### Minimum direct gap and mean nearest-neighbour distance across a set of sheets that contain lead

Below are the minimum direct gap and mean nearest-neighbour distance of 8 sheets that contain lead. All values were calculated with rVV10 using the unnamed plane-wave code.

```
crystal,form,minimum direct gap (eV),mean nearest-neighbour distance (Å)
PbBr2,single layer,3.0,3.0826
GePbI2Br2,3 layers,1.9,2.9873
SnPb5O6,single layer,2.2,2.3011
ZnPbO2,single layer,3.0,2.1201
SnPb3O4,2 layers,1.5,2.2940
PbSeO3,2 layers,3.1,1.8720
SiPbTeC,2 layers,0.4,2.1633
PbO,3 layers,2.0,2.3615
```

Of the crystals in the table, PbSeO3 has the largest minimum direct gap, at 3.1 eV, and SiPbTeC the smallest, at 0.4 eV. Put side by side, the mean nearest-neighbour distance and minimum direct gap values show no clear pattern.